For 6 crystals of space group C2/m, density, net spin moment per atom and mean nearest-neighbour distance were computed using LDA in VASP, and the results are collected below.

| crystal | density (g/cm³) | net moment per atom (μB) | mean nearest-neighbour distance (Å) |
|---|---|---|---|
| TaNbV2O8 | 6.6 | 0.3 | 1.95 |
| Fe7Ni | 9.0 | 1.8 | 2.37 |
| Fe2Ni3 | 9.3 | 1.3 | 2.42 |
| ZnCo2Ag | 9.9 | 0.6 | 2.48 |
| FeCoNi2 | 9.5 | 1.2 | 2.42 |
| LiCrO2 | 4.7 | 0.0 | 1.97 |

Between TaNbV2O8 (1.95 Å) and ZnCo2Ag (2.48 Å) lies the whole spread of mean nearest-neighbour distance in this table. Broadly, where the density is higher, the mean nearest-neighbour distance is larger too. Compare TaNbV2O8 with LiCrO2. The density of TaNbV2O8 is 6.6 g/cm³, that of LiCrO2 4.7 g/cm³, and yet the mean nearest-neighbour distance of TaNbV2O8 (1.95 Å) is smaller than that of LiCrO2 (1.97 Å).